Films that contain silicon, with electron affinity, ionisation energy and band gap

Below are 7 films that contain silicon, each with its electron affinity, ionisation energy and band gap as calculated with r2SCAN in VASP. The geometries come from an earlier relaxation with PBEsol, not from the method used for the values.

```
crystal         crystal structure                             film  electron affinity (eV)  ionisation energy (eV)  band gap (eV)
SiO2(001)                  rutile                            8.0 Å                     3.8                    7.12          3.291
SiC(110)              zinc blende                 15.4 Å, H-capped                     3.2                    5.28          2.050
Y2Si3N4O3(100)            P-42_1m                            3.8 Å                     2.1                    5.19          3.116
Si3H(111)                       –  9 Å, H-capped, H at the surface                     3.6                    4.97          1.339
Si3Ge(001)                   P2/m                  6.7 Å, H-capped                     3.5                    4.76          1.273
Si3GeSn2(100)                Imm2                  8.2 Å, H-capped                     3.5                    4.64          1.112
SiGeSn(100)                  C2/m                 18.6 Å, H-capped                     4.0                    4.47          0.508
```

Crystals with a larger band gap mostly have a higher ionisation energy too. Y2Si3N4O3(100) and SiC(110) go against this. Y2Si3N4O3(100) has the larger band gap, 3.116 eV to 2.050 eV, while its ionisation energy of 5.19 eV is lower than the 5.28 eV of SiC(110).

Of the crystals here, 3 contain germanium. The band gap averages 0.964 eV among them and 2.449 eV among the rest. The band gap ranges from 0.508 eV for SiGeSn(100) up to 3.291 eV for SiO2(001).